# Films with (001) faces compared by surface energy, electron affinity and mean nearest-neighbour distance

For 10 films with (001) faces we have calculated the surface energy, electron affinity and mean nearest-neighbour distance with PBE, using VASP, and the results are collected in the following table.

```
crystal         crystal structure    film  surface energy (J/m²)  electron affinity (eV)  mean nearest-neighbour distance (Å)
SiO2(001)                P4_2/mnm   6.7 Å                   2.70                   4.636                                 1.72
TeO2(001)              P2_12_12_1  13.2 Å                   0.44                   3.916                                 1.89
LuNbO4(001)                  P2/c   7.8 Å                   0.83                   3.898                                 1.94
SnO2(001)                  rutile   6.5 Å                   1.62                   6.180                                 2.01
BaAgO2(001)                  Cmcm   8.7 Å                   0.37                   3.321                                 2.20
Ba2HfO4(001)               I4/mmm  13.5 Å                   0.48                   0.954                                 2.29
PdSbS(001)                  P2_13  12.5 Å                   0.40                   4.760                                 2.51
Na2InCuP2(001)              P-4m2   7.1 Å                   0.24                   2.081                                 2.77
Pb3Se2S(001)                 Immm  13.0 Å                   0.27                   3.733                                 2.87
TlI(001)                rock salt   3.6 Å                   0.10                   2.599                                 3.57
```

The surface energy is highest for SiO2(001), where it reaches 2.70 J/m², and lowest for TlI(001), where it comes to 0.10 J/m². We can see a general tendency here: where the surface energy is higher, the mean nearest-neighbour distance is mostly smaller. The tendency does not hold for SnO2(001) and TeO2(001). With a higher surface energy (1.62 J/m² against 0.44 J/m²), SnO2(001) still has a larger mean nearest-neighbour distance (2.01 Å against 1.89 Å). The 6 crystals that contain oxygen have a mean surface energy of 1.07 J/m², while the remaining ones average 0.25 J/m².